**Results for crystals of three elements: maximum zone-centre phonon frequency without LO shift, elastic constant C13, mean nearest-neighbour distance and elastic constant C12**

Listed are 7 crystals of three elements with their maximum zone-centre phonon frequency without LO shift, elastic constant C13, mean nearest-neighbour distance and elastic constant C12, each calculated with MACE-MPA-0 in MACE 0.3.16.

| crystal | max. phonon at Γ, no LO shift (cm⁻¹) | C13 (GPa) | mean nearest-neighbour distance (Å) | C12 (GPa) |
|---|---|---|---|---|
| Pb2SeS (R-3m) | 179 | 36.71 | 3.04 | 27 |
| NaCdSi (P4/nmm) | 204 | 27.41 | 2.89 | 13 |
| ZrTaGe2 (P4/mmm) | 244 | 33.54 | 2.66 | 154 |
| CoNi2Cu (R3m) | 271 | 99.87 | 2.48 | 136 |
| Zn4PbS5 (I-4m2) | 295 | 50.19 | 2.41 | 25 |
| ZrNbO4 (P-4m2) | 566 | 83.55 | 2.07 | 225 |
| MoTe2O9 (P-3m1) | 890 | 117.33 | 1.91 | 73 |

Crystals with a larger mean nearest-neighbour distance tend to have a lower elastic constant C13. A counterexample is Pb2SeS, whose mean nearest-neighbour distance of 3.04 Å is larger than the 2.89 Å of NaCdSi, while its elastic constant C13, 36.71 GPa, is higher than the 27.41 GPa found for NaCdSi. The elastic constant C13 ranges from 27.41 GPa for NaCdSi to 117.33 GPa for MoTe2O9.